## Results for crystals that contain zirconium, density and mean nearest-neighbour distance

The table below gives the density and mean nearest-neighbour distance of 10 crystals that contain zirconium, all calculated with PBE in CP2K.

```
crystal,density (g/cm³),mean nearest-neighbour distance (Å)
ZrHf2MoC4 (C2/m),10.3,2.257
ZrHf2Al (Pmm2),9.3,3.052
ZrHf3O8 (P-4m2),9.3,2.061
ZrHfNb2Se8 (P2/m),6.8,2.736
ZrTiGe2 (P2/m),6.5,2.681
BaZrAl2O6 (R32),5.6,2.020
Zr2TiNbSi4 (Pmm2),5.4,2.682
ZrAlAg2BO6 (R3m),4.9,1.798
ZrSiS (P4/nmm),4.9,2.610
ZrS2 (fluorite),4.2,2.717
```

I see no clear link between the density and the mean nearest-neighbour distance here. The density ranges from 4.2 g/cm³ for ZrS2 to 10.3 g/cm³ for ZrHf2MoC4.